Mean nearest-neighbour distance and density of crystals that contain silver

Here are calculated values for 8 crystals that contain silver, covering mean nearest-neighbour distance and density, obtained with r2SCAN using VASP 6.6.1. The mean atomic mass does not depend on the calculations at all, as it is fixed by the formula.

| crystal | structure | mean nearest-neighbour distance (Å) | density (g/cm³) | mean atomic mass (u) |
|---|---|---|---|---|
| AgAu2Sn | Heusler | 2.927 | 13.34 | 155.1 |
| LaAgSb2 | P4/nmm | 3.039 | 7.59 | 122.6 |
| CuAg5Sn6 | R-3 | 2.740 | 8.10 | 109.6 |
| Sc2TiNbAg4 | Pmm2 | 2.898 | 7.42 | 82.8 |
| CuAgP2Se2 | Pmc2_1 | 2.266 | 5.15 | 65.2 |
| CsRbAgAsCl6 | F-43m | 2.754 | 3.66 | 61.4 |
| CuAg2AsS4 | I-42m | 2.312 | 4.79 | 60.3 |
| Ag2CO3 | P2_1/m | 1.599 | 6.10 | 46.0 |

Of all the entries, AgAu2Sn shows the highest density (13.34 g/cm³) and CsRbAgAsCl6 the lowest (3.66 g/cm³). There is a general tendency for the mean atomic mass to be higher where the density is higher, with some exceptions. The trend breaks for Ag2CO3 relative to CsRbAgAsCl6, where a higher density (6.10 g/cm³ rather than 3.66 g/cm³) comes with a mean atomic mass that is lower, namely 46.0 u rather than 61.4 u. Compared with Ag2CO3, the crystal CsRbAgAsCl6 has heavier atoms, yet it is less dense. This comes down to volume: CsRbAgAsCl6 has 27.88 Å³ per atom and Ag2CO3 has 12.51 Å³, and because density is mean atomic mass divided by volume per atom, the larger volume more than makes up for the heavier atoms.